### Mean nearest-neighbour distance, density and formation energy, computed for crystals of three elements

We calculated mean nearest-neighbour distance, density and formation energy for 9 crystals of three elements with LDA, using SIESTA, and put the results in the table below. The mean atomic mass is fixed by the formula alone and isn't an output of the calculations. Measured volumes are usually a bit larger than those from LDA, so the calculated densities run slightly high.

| crystal | mean nearest-neighbour distance (Å) | density (g/cm³) | mean atomic mass (u) | formation energy (eV/atom) |
|---|---|---|---|---|
| SiGe4Sn3 (P3m1) | 2.533 | 5.288 | 84.3 | 0.105 |
| CaSnO2 (Pmma) | 2.240 | 5.398 | 47.7 | −2.393 |
| Si4GeC (C222_1) | 2.071 | 3.370 | 32.8 | 0.093 |
| BiVO4 (Cmmm) | 1.931 | 7.115 | 54.0 | −1.986 |
| Si2GeC (R3m) | 2.022 | 3.989 | 35.2 | 0.329 |
| Sc4Te5Se (Cm) | 2.732 | 5.694 | 89.7 | −1.207 |
| Si3Ge3Sn2 (Pm) | 2.454 | 4.651 | 67.4 | 0.081 |
| GeSnS2 (R-3m) | 2.730 | 5.028 | 63.9 | −0.484 |
| YScN2 (C2/m) | 2.265 | 5.371 | 40.5 | −2.397 |

Of all the crystals listed, Sc4Te5Se comes out with the largest mean nearest-neighbour distance, 2.732 Å, while BiVO4 has the smallest, 1.931 Å. There's a general trend here: the higher the mean atomic mass, the larger the mean nearest-neighbour distance, more or less. One exception is BiVO4 against Si4GeC: BiVO4 has the higher mean atomic mass (54.0 u versus 32.8 u), but its mean nearest-neighbour distance is smaller, 1.931 Å versus 2.071 Å.